Below are 9 films that contain indium. For each, the table gives work function, mean nearest-neighbour distance and band gap, calculated with PBEsol in VASP 6.6.1.

| crystal | crystal structure | film | work function (eV) | mean nearest-neighbour distance (Å) | band gap (eV) |
|---|---|---|---|---|---|
| InNi2Au2Sn(001) | – | 12 Å, In at the surface | 4.241 | 2.654 | 0.00 |
| Sc3In2N5(100) | C2/m | 18.4 Å | 5.114 | 2.191 | 0.00 |
| AlIn2P3(10-10) | P-3m1 | 13.0 Å | 4.608 | 2.521 | 0.00 |
| In3SbAs2(100) | – | 8 Å, As at the surface | 4.323 | 2.928 | 0.00 |
| In3Ni5Ge2(10-10) | – | 8 Å, Ge at the surface | 4.687 | 2.516 | 0.00 |
| In2BiSb(010) | P2_1/m | 9.7 Å | 4.091 | 3.022 | 0.00 |
| In3Cu2(001) | – | 11 Å, Cu at the surface | 4.045 | 2.724 | 0.00 |
| AlGaInN3(11-20) | P3m1 | 4.6 Å | 4.705 | 2.059 | 0.00 |
| In2Pt(110) | antifluorite | 9.0 Å | 4.429 | 2.718 | 0.00 |

In most cases, the work function is smaller when the mean nearest-neighbour distance is larger. This is a tendency, not a law. One exception is Sc3In2N5(100) compared with AlGaInN3(11-20). The mean nearest-neighbour distance of Sc3In2N5(100) is larger (2.191 Å against 2.059 Å). Its work function, 5.114 eV, is still larger than the 4.705 eV of AlGaInN3(11-20). Mean nearest-neighbour distance spans from 2.059 Å for AlGaInN3(11-20) to 3.022 Å for In2BiSb(010). So In2BiSb(010) has the largest mean nearest-neighbour distance and AlGaInN3(11-20) the smallest mean nearest-neighbour distance.